Computed density of states near the Fermi level and Fermi velocity for elemental crystals

Calculated values of density of states near the Fermi level and Fermi velocity for 9 elemental crystals are given below. All runs used WC in Elk. The crystal structures had been relaxed with r2SCAN before these calculations.

| crystal | structure | DOS within 0.2 eV of the Fermi level (states/eV per atom) | mean Fermi velocity (×10⁵ m/s) |
|---|---|---|---|
| Sn | I4_1/amd | 0.5 | 12.47 |
| Ge | Pm-3m | 0.5 | 14.19 |
| Na | bcc | 0.5 | 10.58 |
| K | bcc | 0.8 | 8.43 |
| Ti | hcp | 1.2 | 2.63 |
| Mo | bcc | 0.6 | 7.85 |
| Ir | fcc | 0.9 | 7.98 |
| Fe | fcc | 1.3 | 2.87 |
| Ir | P4_2/mnm | 1.1 | 3.60 |

A higher Fermi velocity tended to go with a lower density of states near the Fermi level in this table. One case ran the other way: K, with the higher Fermi velocity (8.43 ×10⁵ m/s against 7.85 ×10⁵ m/s for Mo), had a density of states near the Fermi level of 0.8 states/eV per atom, higher than the 0.6 states/eV per atom of Mo.